**Band gaps of crystals that contain oxygen**

I calculated the band gaps of 6 crystals that contain oxygen with PBE, using VASP 6.6.1, and collect the results in the table below. Before these calculations, I had relaxed all structures with r2SCAN. The mean atomic mass follows from the formula and does not depend on the calculations.

```
crystal	band gap (eV)	mean atomic mass (u)
Sc2TaNbO8 (Immm)	2.229	41
YScO3 (Imma)	3.580	36
Ta2O5 (I4/mmm)	1.704	63
TaNbO5 (P1)	2.736	51
Sc2AlGaO6 (Cm)	2.867	28
In2CdSiO6 (P-6m2)	0.000	47
```

In this set, the band gap is largest for YScO3 and smallest for In2CdSiO6, at 3.580 eV and 0.000 eV respectively. I observe a general tendency for the band gap to be smaller in crystals whose mean atomic mass is higher, with some exceptions.

The trend breaks down for YScO3 relative to Sc2AlGaO6. Its mean atomic mass is higher, at 36 u against 28 u, but its band gap is larger, at 3.580 eV against 2.867 eV. Averaged over the 3 crystals that contain scandium, the band gap is 2.892 eV. For the other crystals the mean is 1.480 eV.